For each of 10 crystals of space group Pm the table gives mean nearest-neighbour distance, Young's modulus, bulk modulus and maximum zone-centre phonon frequency without LO shift from MACE-MPA-0 calculations run in MACE.

| crystal | mean nearest-neighbour distance (Å) | Young's modulus (GPa) | bulk modulus (GPa) | max. phonon at Γ, no LO shift (cm⁻¹) |
|---|---|---|---|---|
| TaW5Mo2 | 2.735 | 355 | 343.24 | 234.17 |
| Mn2ZnCdS4 | 2.413 | 41 | 50.20 | 297.30 |
| PdPtRu2Si4 | 2.427 | 214 | 177.03 | 375.45 |
| Ir4Si3Ge | 2.439 | 235 | 190.61 | 419.73 |
| CaZn3O4 | 2.021 | 77 | 106.39 | 516.17 |
| Mg3Cu5O8 | 1.963 | 65 | 119.97 | 528.03 |
| MgCu7O8 | 1.959 | 47 | 116.76 | 533.54 |
| InB3Sb2P2 | 2.089 | 66 | 59.42 | 564.36 |
| MnFe2PtB4 | 1.985 | 225 | 252.23 | 617.32 |
| Fe2NiPdB4 | 1.973 | 249 | 232.19 | 679.27 |

Sorting by maximum zone-centre phonon frequency without LO shift roughly reverses the order by mean nearest-neighbour distance, with smaller mean nearest-neighbour distances mostly among crystals of higher maximum zone-centre phonon frequency without LO shift. An exception: Ir4Si3Ge has a higher maximum zone-centre phonon frequency without LO shift than Mn2ZnCdS4 (419.73 cm⁻¹ against 297.30 cm⁻¹), yet its mean nearest-neighbour distance is larger (2.439 Å against 2.413 Å). No crystal in the table exceeds TaW5Mo2 in mean nearest-neighbour distance (2.735 Å), and none falls below MgCu7O8 (1.959 Å).

Some of these crystals exist only on paper, and calculations of this kind do not show which of them can be made.